The entries of the following table give the density of states near the Fermi level and volume per atom of 8 crystals that contain nitrogen, as computed with PBE in CP2K 2026.2. Of the quantities in the table, the mean atomic mass is the one that follows from the formula rather than from a calculation.

```
crystal          mean atomic mass (u)  DOS within 0.2 eV of the Fermi level (states/eV per atom)  volume per atom (Å³)
V4CN3 (P3m1)                    32.23                                                       0.78                  11.0
B2SbN (P3m1)                    39.35                                                       0.24                  12.4
Zr3TiN4 (Pm-3m)                 47.20                                                       0.40                  11.7
HfTi3N4 (C2/m)                  47.26                                                       0.42                  10.1
HfNb3N4 (Imm2)                  64.15                                                       0.35                  10.9
TaNb3CN3 (Pmm2)                 64.21                                                       0.38                  11.0
HfTiWN3 (P3m1)                  75.37                                                       0.46                  10.4
Re3S3N2 (P-62m)                 85.35                                                       0.65                  12.8
```

The volume per atom ranges from 10.1 Å³ for HfTi3N4 to 12.8 Å³ for Re3S3N2. The density of states near the Fermi level and the volume per atom do not appear to be related in any consistent way for these crystals. The 3 crystals that contain hafnium have a mean volume per atom of 10.5 Å³, while the mean for the remaining crystals is 11.8 Å³.